The table below lists the minimum direct gap, density, formation energy and effective hole mass of 7 crystals that contain barium, calculated with HSE06 in the unnamed code.

| crystal | minimum direct gap (eV) | density (g/cm³) | formation energy (eV/atom) | hole mass (mₑ) |
|---|---|---|---|---|
| BaSr3O4 (Pm-3m) | 3.915 | 5.29 | -2.671 | 0.84 |
| Ba4MgO5 (I4/m) | 3.674 | 5.80 | -2.411 | 0.95 |
| Ba4CaO5 (I4/m) | 3.521 | 5.65 | -2.589 | 0.91 |
| Ba4SrO5 (I4/m) | 3.470 | 5.85 | -2.584 | 0.94 |
| Ba5SeS4 (C2/m) | 3.163 | 4.42 | -2.310 | 0.59 |
| BaNiO2 (Cmcm) | 2.829 | 6.01 | -2.035 | 1.56 |
| Ba2Na4SrCaBi4 (C2/m) | 0.508 | 5.41 | -0.822 | 0.11 |

A larger effective hole mass mostly went together with a higher density. The trend did not hold for BaSr3O4 compared with Ba2Na4SrCaBi4. Although BaSr3O4 had the larger effective hole mass (0.84 mₑ versus 0.11 mₑ), its density (5.29 g/cm³) was lower than that of Ba2Na4SrCaBi4 (5.41 g/cm³).